# Crystals of space group I4/mmm that contain aluminium: mean nearest-neighbour distance and density

For 8 crystals of space group I4/mmm that contain aluminium we tabulate the mean nearest-neighbour distance and density. These are computed results, obtained with PBEsol using GPAW. The mean atomic mass is simply read off from the formula of each crystal, not obtained from the calculations.

```
crystal	mean nearest-neighbour distance (Å)	mean atomic mass (u)	density (g/cm³)
TiAl8Co4	2.4844	38	4.8
Al3InAs4	2.6349	62	5.3
Al3Au	2.8445	69	7.1
LaAl4	2.7360	49	3.9
LiAl3	2.8372	22	2.3
Al2Ga	2.8393	41	4.1
Al2Ru	2.5867	52	6.2
CeAl2Ir2	2.6034	116	10.7
```

There is a tendency, rather than a strict rule, for a higher mean atomic mass to accompany a higher density. The trend does not hold for LaAl4 and TiAl8Co4. Although the mean atomic mass of LaAl4 is higher (49 u against 38 u), its density of 3.9 g/cm³ is lower than the 4.8 g/cm³ of TiAl8Co4. It may seem odd that LaAl4, with the heavier atoms, is less dense than TiAl8Co4. The explanation is simply that its atoms take up more room (20.8 Å³ against 13.3 Å³), and density is mean atomic mass over volume per atom.